For each of 11 crystals of two elements, the maximum zone-centre phonon frequency without LO shift, volume per atom and minimum optical phonon frequency were calculated with WC, using SIESTA, and are entered in the table.

```json
[
  {"crystal": "Li2O (antifluorite)", "max. phonon at Γ, no LO shift (cm⁻¹)": 538, "volume per atom (Å³)": 8.33, "min. optical phonon at Γ (cm⁻¹)": 426.11},
  {"crystal": "ReO3 (ReO3 type)", "max. phonon at Γ, no LO shift (cm⁻¹)": 738, "volume per atom (Å³)": 13.30, "min. optical phonon at Γ (cm⁻¹)": 367.99},
  {"crystal": "MgC2 (I4/mmm)", "max. phonon at Γ, no LO shift (cm⁻¹)": 1863, "volume per atom (Å³)": 12.00, "min. optical phonon at Γ (cm⁻¹)": 222.69},
  {"crystal": "LiC6 (P6/mmm)", "max. phonon at Γ, no LO shift (cm⁻¹)": 1444, "volume per atom (Å³)": 8.73, "min. optical phonon at Γ (cm⁻¹)": 205.45},
  {"crystal": "Li3Ti (Cu3Au type)", "max. phonon at Γ, no LO shift (cm⁻¹)": 402, "volume per atom (Å³)": 17.54, "min. optical phonon at Γ (cm⁻¹)": 187.15},
  {"crystal": "Zn2Ge (antifluorite)", "max. phonon at Γ, no LO shift (cm⁻¹)": 168, "volume per atom (Å³)": 17.50, "min. optical phonon at Γ (cm⁻¹)": 164.10},
  {"crystal": "ZnAg3 (Cu3Au type)", "max. phonon at Γ, no LO shift (cm⁻¹)": 198, "volume per atom (Å³)": 16.09, "min. optical phonon at Γ (cm⁻¹)": 115.13},
  {"crystal": "SnPb (NiAs type)", "max. phonon at Γ, no LO shift (cm⁻¹)": 106, "volume per atom (Å³)": 31.66, "min. optical phonon at Γ (cm⁻¹)": 55.86},
  {"crystal": "MgF2 (rutile)", "max. phonon at Γ, no LO shift (cm⁻¹)": 510, "volume per atom (Å³)": 11.14, "min. optical phonon at Γ (cm⁻¹)": 52.16},
  {"crystal": "Ag2O (Pn-3m)", "max. phonon at Γ, no LO shift (cm⁻¹)": 568, "volume per atom (Å³)": 17.66, "min. optical phonon at Γ (cm⁻¹)": 34.51},
  {"crystal": "RuSe2 (rutile)", "max. phonon at Γ, no LO shift (cm⁻¹)": 296, "volume per atom (Å³)": 20.38, "min. optical phonon at Γ (cm⁻¹)": -65.51}
]
```

There is a general tendency here for a higher minimum optical phonon frequency to go with a smaller volume per atom. Li3Ti goes against this: its minimum optical phonon frequency is higher than that of MgF2 (187.15 cm⁻¹ against 52.16 cm⁻¹), yet its volume per atom of 17.54 Å³ is larger than the 11.14 Å³ of MgF2. Taking only the 3 crystals that contain lithium gives a mean volume per atom of 11.53 Å³. All other entries give 17.47 Å³. SnPb has the largest volume per atom, at 31.66 Å³. Li2O has the smallest, at 8.33 Å³.

The table gives imaginary frequencies as negative numbers. A structure with such a mode is not stable in this form.